Crystals that contain tantalum and their Young's modulus, volume per atom and Poisson's ratio

The following table gathers calculated Young's modulus, volume per atom and Poisson's ratio for 15 crystals that contain tantalum. The calculations were performed in MACE at the MACE-MPA-0 level.

```
crystal	structure	Young's modulus (GPa)	volume per atom (Å³)	Poisson's ratio
TaNb2CN2	P-3m1	238.73	11.12	0.38
Ta3NbC4	P-6m2	218.33	13.11	0.38
Ta3Nb4VC6N2	Cm	230.21	11.31	0.37
TaAg3	Cu3Au type	90.74	18.15	0.37
TaNb7C4N4	C2	293.05	11.30	0.35
Ta2Co3Si4	P-3m1	165.74	14.42	0.35
Ta3GaRu2	P4/mmm	192.31	16.38	0.34
HfTaGe2	P4/mmm	132.99	18.70	0.33
HfTiTaN3	P-3m1	288.70	10.68	0.33
Ta2NbN3	R32	452.69	10.91	0.31
Ti2TaN3	P-6m2	349.80	10.20	0.31
TaNbWAsP2	Cm	315.71	15.59	0.28
TaNbVC3	P3m1	473.58	10.61	0.25
TaW3Si8	I4/mmm	456.54	13.67	0.24
Hf2TaNbC4	C2/m	523.43	11.83	0.23
```

A similar Young's modulus does not guarantee a similar Poisson's ratio: Ta2NbN3 (452.69 GPa) and TaW3Si8 (456.54 GPa) have Poisson's ratios of 0.31 and 0.24 respectively. On the whole, crystals with a higher Young's modulus have a lower Poisson's ratio, though the tendency is not without exceptions. The tendency does not hold for TaNb2CN2 and HfTaGe2. Although the Young's modulus of TaNb2CN2 is higher (238.73 GPa as against 132.99 GPa), its Poisson's ratio of 0.38 is higher than the 0.33 of HfTaGe2.